## Table of distance to the site's neighbours and density of states near the Fermi level for point defects in crystals that contain germanium

The table lists the distance to the site's neighbours and density of states near the Fermi level of 7 point defects in crystals that contain germanium. All values were calculated with PBEsol in the unnamed code.

```
crystal   crystal structure                                          defect  mean distance to neighbours (Å)  DOS within 0.4 eV of the Fermi level (states/eV per atom)
Fe2Co3Ge              P-3m1                      Cr-doped, cell of 36 atoms                             2.49                                                        0.9
Si2GeSn                P3m1                                          25% Mg                             2.56                                                        0.2
Ti4Si3Ge               Fmmm                      Zr-doped, cell of 32 atoms                             2.82                                                        0.6
Pt2Ge                  P31m                      Bi-doped, cell of 54 atoms                             2.76                                                        0.2
Si3GeSn4                R3m  25% In, +1% biaxial strain in the (0001) plane                             2.79                                                        0.3
Ge2Te3                    –                                 6.25% Al, sheet                             2.56                                                        0.4
Ge                  diamond                                        3.12% Li                             2.43                                                        0.2
```

No clear tendency links the distance to the site's neighbours to the density of states near the Fermi level here.